### Volume per atom and density of crystals that contain cobalt

Using VASP with PBEsol, we computed the volume per atom and density of 14 crystals that contain cobalt, and the table reports the results.

\begin{tabular}{lrrr}
\hline
crystal & structure & volume per atom (Å³) & density (g/cm³) \\
\hline
LiCo2S2O2 & Cm & 11.7 & 4.490 \\
VCoNiSi6 & I4mm & 13.4 & 4.642 \\
Co6Si5Ge & Pmm2 & 11.1 & 7.047 \\
Mn2Co2N & P4/mmm & 10.0 & 7.992 \\
Zn2AlCo3 & I4/mmm & 11.3 & 8.205 \\
CoSb2 & Pa-3 & 19.6 & 8.543 \\
FeCo & P2\_1/m & 10.9 & 8.751 \\
Co4OsN4 & P-43m & 9.9 & 8.983 \\
FeCoNi2 & Pmma & 10.6 & 9.133 \\
CoCu5 & P4/mmm & 11.2 & 9.317 \\
Co3Ni2Ru & Pmmm & 10.9 & 10.012 \\
CoNiPd2 & P2/m & 12.7 & 10.775 \\
Co2NiPt & I4/mmm & 11.7 & 13.200 \\
MnCo2Ni2W5 & P4/mmm & 13.0 & 15.446 \\
\hline
\end{tabular}

Sorting the crystals by volume per atom does not bring any clear order into their densities. Dividing the mean atomic mass by the volume per atom gives the density. When these are expressed in u and Å³, the conversion to g/cm³ requires a factor of 1.6605. The largest volume per atom in the table belongs to CoSb2 (19.6 Å³), and the smallest to Co4OsN4 (9.9 Å³).